# Computed maximum atomic spin moment and density for crystals that contain antimony

For 7 crystals that contain antimony, the maximum atomic spin moment and density were calculated with PBE+D3(BJ) in VASP 6.6.1. The results are given in the following table.

| crystal | max. spin moment of an atom (μB) | density (g/cm³) |
|---|---|---|
| VSbTe4 (P-6m2) | 0.9 | 7.09 |
| VSbTe4 (P6_3/mmc) | 1.3 | 7.00 |
| VSbSe4 (P6_3/mmc) | 1.2 | 6.13 |
| RuSbBr6 (P-31m) | 0.6 | 4.73 |
| FeSbS4 (P3m1) | 1.7 | 4.47 |
| VSbS4 (P6_3/mmc) | 1.0 | 4.31 |
| VSbS4 (P3m1) | 1.2 | 4.19 |

From these data, no systematic connection between maximum atomic spin moment and density can be identified. At 1.7 μB, the maximum atomic spin moment of FeSbS4 is the largest in this set. That of RuSbBr6, at 0.6 μB, is the smallest. For the 3 crystals in the table that contain sulfur, the mean maximum atomic spin moment amounts to 1.3 μB. The remaining crystals average 1.0 μB.